Using PBE in CP2K, we calculated the electron affinity and band gap of 13 films that contain lithium, which the table below summarizes. The calculations start from structures previously relaxed with PBEsol.

```json
[
  {"crystal": "LiAsSe2(110)", "crystal structure": "C2/m", "film": "10.8 Å", "electron affinity (eV)": 4.5, "band gap (eV)": 0.532},
  {"crystal": "LiCrPBr(11-20)", "crystal structure": "P3m1", "film": "7.0 Å", "electron affinity (eV)": 4.3, "band gap (eV)": 0.337},
  {"crystal": "Li2TaNbO6(11-20)", "crystal structure": "R-3", "film": "10.3 Å", "electron affinity (eV)": 4.0, "band gap (eV)": 3.157},
  {"crystal": "Li3P(10-10)", "crystal structure": "P6_3/mmc", "film": "10.9 Å", "electron affinity (eV)": 3.6, "band gap (eV)": 0.372},
  {"crystal": "LiAlO2(11-20)", "crystal structure": "R-3m", "film": "4.2 Å", "electron affinity (eV)": 2.8, "band gap (eV)": 2.501},
  {"crystal": "BaLiTeF(100)", "crystal structure": "P4/nmm", "film": "4.5 Å", "electron affinity (eV)": 2.6, "band gap (eV)": 2.161},
  {"crystal": "LiMgN(001)", "crystal structure": "Pnma", "film": "12.5 Å", "electron affinity (eV)": 2.3, "band gap (eV)": 0.500},
  {"crystal": "Li2BrCl(11-20)", "crystal structure": "P3m1", "film": "12.0 Å", "electron affinity (eV)": 2.1, "band gap (eV)": 5.253},
  {"crystal": "Li3Bi(0001)", "crystal structure": "P6_3/mmc", "film": "4.2 Å", "electron affinity (eV)": 2.0, "band gap (eV)": 0.955},
  {"crystal": "Li4BrCl3(010)", "crystal structure": "C2/m", "film": "5.5 Å", "electron affinity (eV)": 1.9, "band gap (eV)": 4.288},
  {"crystal": "LiBr(10-10)", "crystal structure": "wurtzite", "film": "3.6 Å", "electron affinity (eV)": 1.9, "band gap (eV)": 5.361},
  {"crystal": "NaLiCl2(110)", "crystal structure": "P4/mmm", "film": "5.4 Å", "electron affinity (eV)": 1.5, "band gap (eV)": 5.486},
  {"crystal": "RbLiF2(001)", "crystal structure": "C2/c", "film": "3.9 Å", "electron affinity (eV)": 1.0, "band gap (eV)": 5.050}
]
```

A larger band gap is, in most cases, accompanied by a smaller electron affinity. Li2TaNbO6(11-20) departs from this trend. Its band gap is larger than that of LiMgN(001) (3.157 eV against 0.500 eV), yet its electron affinity is larger (4.0 eV against 2.3 eV). Of the crystals in the table, LiAsSe2(110) has the largest electron affinity (4.5 eV) and RbLiF2(001) the smallest electron affinity (1.0 eV).